Band gap and volume per atom calculated for crystals that contain zirconium

The following table contains band gap and volume per atom for 13 crystals that contain zirconium. The values were calculated with VASP 6.6.1 at the N12 level.

```
crystal           band gap (eV)  volume per atom (Å³)
ZrWMoN3 (Imm2)             0.00                  11.0
Zr2TiGeO8 (I-4)            3.16                  10.4
ZrO2 (I4_1/amd)            4.07                  14.0
ZrO2 (fluorite)            3.43                  10.7
ZrO2 (Pbcn)                4.40                  12.2
Zr6C5 (C2/m)               0.00                  13.7
Zr2NbSiC4 (P3m1)           0.00                  13.8
Zr2GeSnO8 (I-4)            3.77                  10.8
ZrO2 (rutile)              3.70                  12.6
ZrVMoN3 (Imm2)             0.00                  10.3
Zr2SiGeO8 (I-4)            4.27                   9.9
ZrCrMoN3 (Imm2)            0.00                  10.0
ZrTiZn2O6 (R3)             3.16                  10.8
```

Within this set of crystals, the band gap shows no evident dependence on the volume per atom.